This table reports the maximum shift of a host atom and defect formation energy of 13 tin vacancies, calculated with PBEsol using GPAW.

```
crystal    crystal structure                                                defect  max. shift of a host atom (Å)  defect formation energy (eV)
Cu2ZnSnS4                I-4                          Sn vacancy, cell of 31 atoms                           0.17                          3.28
SiGe5Sn2                P3m1           Sn vacancy (next to 4 Ge), cell of 31 atoms                           0.60                          2.02
Si3Ge5Sn2              I-4m2                          Sn vacancy, cell of 29 atoms                           0.49                          2.11
Ge5Sn                   P2/m                          Sn vacancy, cell of 23 atoms                           0.41                          2.38
SiSnC2                  P3m1            Sn vacancy (site 2 of 2), cell of 31 atoms                           0.08                          5.85
Si7Sn2C                   Cm            Sn vacancy (site 2 of 2), cell of 29 atoms                           1.31                          1.14
Si2GeSnC2              I-4m2                          Sn vacancy, cell of 29 atoms                           0.15                          2.88
SiGe7Sn4                P3m1            Sn vacancy (site 3 of 4), cell of 35 atoms                           0.66                          1.93
Si2Ge2SnC               P3m1                          Sn vacancy, cell of 23 atoms                           0.45                          3.82
Ge3Sn                   P3m1  Sn vacancy (next to 1 Ge and 3 Sn), cell of 35 atoms                           0.62                          0.14
Si5Sn3                  Cmm2  Sn vacancy (next to 3 Si and 1 Sn), cell of 31 atoms                           0.75                          2.17
GeSn3O8                 Pmmm            Sn vacancy (site 1 of 3), cell of 23 atoms                           0.05                         12.29
CdSnO3                   R32                          Sn vacancy, cell of 29 atoms                           0.27                         10.46
```

In most cases, a higher defect formation energy goes together with a smaller maximum shift of a host atom. An exception is the Sn vacancy in Si2Ge2SnC: its defect formation energy (3.82 eV) is higher than that of the Sn vacancy in Si2GeSnC2 (2.88 eV), yet its maximum shift of a host atom, 0.45 Å, is larger than that of the Sn vacancy in Si2GeSnC2 (0.15 Å). At the upper end of the range of defect formation energy lies the Sn vacancy in GeSn3O8 with 12.29 eV, and at the lower end the Sn vacancy in Ge3Sn with 0.14 eV. Only neutral defects are considered here, and the atoms involved are exchanged with the pure elements.